This table holds calculated maximum zone-centre phonon frequency without LO shift, transverse speed of sound and Young's modulus of 10 crystals that contain sodium. Method: PET-MAD-S 1.6, program: UPET.

```
crystal            max. phonon at Γ, no LO shift (cm⁻¹)  transverse speed of sound (km/s)  Young's modulus (GPa)
Na6ZnCd2 (C2/m)                                   195.2                              1.56                  17.76
Na2CdAu4S4 (Ibam)                                 359.0                              0.97                  19.05
K2Na3I5 (I4/mmm)                                  165.2                              1.60                  22.21
CsNaGeCl6 (F-43m)                                 310.6                              1.85                  23.77
Rb2Na2Se3S3 (Cm)                                  430.4                              1.79                  26.05
NaGaS2 (I-42d)                                    371.4                              1.92                  28.85
NaCdSi (P4/nmm)                                   220.2                              1.91                  35.83
NaLiCl2 (P4/mmm)                                  246.1                              2.99                  47.41
NaInF4 (R-3m)                                     489.9                              2.48                  75.48
Na2LiBi3S6 (P2/m)                                 315.5                              2.50                  85.56
```

Crystals with a higher Young's modulus mostly have a higher transverse speed of sound as well. The trend fails for Na2CdAu4S4 against Na6ZnCd2. Young's modulus: 19.05 GPa and 17.76 GPa. Transverse speed of sound: 0.97 km/s and 1.56 km/s. So Na2CdAu4S4 has the higher Young's modulus, yet its transverse speed of sound is lower. The Young's modulus is highest for Na2LiBi3S6, at 85.56 GPa, and lowest for Na6ZnCd2, at 17.76 GPa.